For each of 18 crystals that contain chlorine, the table gives the mean nearest-neighbour distance and density as calculated with PET-OMAD-S in UPET.

\begin{tabular}{lrr}
\hline
crystal & mean nearest-neighbour distance (Å) & density (g/cm³) \\
\hline
LiNiClO6 (P312) & 1.75 & 3.802 \\
Zn2Ge2N3Cl3 (R3) & 2.06 & 4.887 \\
Li2HCl (P4/mbm) & 2.19 & 1.548 \\
Ti2NCl (P-6m2) & 2.23 & 5.060 \\
AlCl3 (R-3c) & 2.34 & 2.765 \\
Cd2AgCCl (P4mm) & 2.38 & 7.114 \\
KAuCl4 (P2\_1/c) & 2.44 & 3.728 \\
Rb2PdCl6 (Fm-3m) & 2.58 & 3.393 \\
K2SnCl6 (P2\_1/c) & 2.61 & 2.676 \\
MgCdAsCl (P-6m2) & 2.62 & 4.101 \\
Rb2SeCl6 (Fm-3m) & 2.65 & 3.104 \\
Sr2ClF3 (Pn-3m) & 2.67 & 3.809 \\
NaAgCl2 (P4/mmm) & 2.74 & 4.020 \\
Li4I3Cl (Pm-3m) & 2.87 & 3.888 \\
Ca5Br8Cl2 (P4/n) & 2.89 & 3.800 \\
K3AgCl4 (Pm-3m) & 3.01 & 2.800 \\
Rb3AgCl4 (Pm-3m) & 3.14 & 3.399 \\
K4PCl (R-3m) & 3.17 & 1.647 \\
\hline
\end{tabular}

Sorting by mean nearest-neighbour distance does not bring the values of density into any recognizable order. No crystal in the table exceeds K4PCl in mean nearest-neighbour distance (3.17 Å), and none falls below LiNiClO6 (1.75 Å).